# Data on density, mean nearest-neighbour distance, density of states near the Fermi level and formation energy for crystals of space group P4mm

Calculations with r2SCAN in VASP 6.6.1 gave the density, mean nearest-neighbour distance, density of states near the Fermi level and formation energy shown here for 11 crystals of space group P4mm.

| crystal | density (g/cm³) | mean nearest-neighbour distance (Å) | DOS within 0.2 eV of the Fermi level (states/eV per atom) | formation energy (eV/atom) |
|---|---|---|---|---|
| TiTaCoRu | 11.06 | 2.65 | 0.49 | -0.48 |
| Al3NiPtIr | 11.05 | 2.55 | 0.29 | -0.91 |
| Hf2TiMoN4 | 10.69 | 2.12 | 0.47 | -1.55 |
| MnFeNiPd | 8.75 | 2.55 | 0.61 | -0.19 |
| MnCr3GaIn | 8.37 | 2.47 | 0.74 | 0.30 |
| BaSrPb2O6 | 7.83 | 2.28 | 0.19 | -1.89 |
| Zr2Nb2CN3 | 7.57 | 2.21 | 0.34 | -1.45 |
| Nb2V2CN3 | 7.14 | 2.07 | 0.71 | -1.00 |
| Ti2Nb2CN3 | 6.75 | 2.13 | 0.41 | -1.43 |
| Cu3S2 | 5.59 | 2.29 | 0.64 | -0.18 |
| BaSn2AsP | 4.65 | 2.80 | 0.49 | -0.29 |

Crystals with a higher density of states near the Fermi level tend to have a higher formation energy. Against the trend, Hf2TiMoN4, although its density of states near the Fermi level (0.47 states/eV per atom) is higher than that of Al3NiPtIr (0.29 states/eV per atom), has a formation energy of -1.55 eV/atom, which is lower than the -0.91 eV/atom of Al3NiPtIr. Mean formation energy: -1.36 eV/atom for the 4 crystals that contain nitrogen, -0.52 eV/atom for the rest.